## Calculated change in volume per atom and maximum gap near the Fermi level of lead-doped crystals

The table below lists the change in volume per atom and maximum gap near the Fermi level of 18 lead-doped crystals, all calculated with PBE in the unnamed plane-wave code.

\begin{tabular}{lrrrr}
\hline
crystal & crystal structure & defect & change in volume (\%) & max. gap near the Fermi level (eV) \\
\hline
ScPO4 & I-4 & Pb-doped, cell of 24 atoms & -6.3 & 4.07 \\
K2Al2Sb2O7 & P-3m1 & Pb-doped, cell of 26 atoms & 1.6 & 2.84 \\
NaLiTaNbO6 & R3 & Pb-doped, cell of 40 atoms & 5.2 & 2.38 \\
TlI & I4/mmm & Pb-doped, +1\% biaxial strain in the (001) plane, cell of 32 atoms & -0.4 & 2.05 \\
MnAl2O4 & spinel & Pb-doped, cell of 28 atoms & 5.8 & 1.66 \\
NaLiAg2O2 & C2/c & Pb-doped, cell of 24 atoms & 5.8 & 1.21 \\
AlGa3O6 & Cm & Pb-doped, cell of 30 atoms & 5.1 & 1.14 \\
Ag4Br3Cl & Pm-3m & Pb-doped, cell of 32 atoms & 5.8 & 0.98 \\
ZrPtSn & half-Heusler & Pb-doped, cell of 48 atoms & 0.3 & 0.96 \\
AlAgSe2 & I2\_12\_12\_1 & Pb-doped, −1.5\% biaxial strain in the (100) plane, cell of 32 atoms & 2.9 & 0.88 \\
LiAgO & P-42m & Pb-doped, cell of 24 atoms & 4.3 & 0.79 \\
AlGa3P4 & Amm2 & Pb-doped, cell of 32 atoms & 2.8 & 0.75 \\
AlInP2 & P-4m2 & Pb-doped, cell of 32 atoms & 1.4 & 0.62 \\
AlGaInN3 & Cm & Pb-doped, cell of 24 atoms & 2.0 & 0.53 \\
Al3In2As5 & C2 & Pb-doped, cell of 30 atoms & 3.2 & 0.33 \\
Al2Ga3In3N8 & Cm & Pb-doped, cell of 32 atoms & 4.1 & 0.29 \\
AlFe2BiO6 & R3 & Pb-doped, cell of 40 atoms & -0.3 & 0.28 \\
Ga2In3P5 & R3m & Pb-doped, cell of 30 atoms & 1.9 & 0.27 \\
\hline
\end{tabular}

Knowing the change in volume per atom of a crystal here does not tell you much about its maximum gap near the Fermi level.